This brief collects calculated values of elastic constant C13 and formation energy for 6 crystals that contain fluorine. All calculations were done with SevenNet-0 in SevenNet 0.13.0.

| crystal | C13 (GPa) | formation energy (eV/atom) |
|---|---|---|
| Cs2ClF (R-3m) | 11.8 | -2.301 |
| SrEuNF (R3m) | 35.4 | -1.952 |
| YAgF4 (R-3m) | 41.8 | -3.016 |
| Ca2PbF6 (P-3m1) | 55.1 | -3.375 |
| BaHfO2F2 (R3m) | 88.2 | -3.424 |
| LuYO2F2 (R3m) | 94.4 | -3.887 |

In most cases, a crystal whose formation energy is higher has a lower elastic constant C13. Compare SrEuNF with Cs2ClF: the formation energy is -1.952 eV/atom for SrEuNF and -2.301 eV/atom for Cs2ClF, so SrEuNF has the higher formation energy. Its elastic constant C13, however, is higher, 35.4 GPa against 11.8 GPa.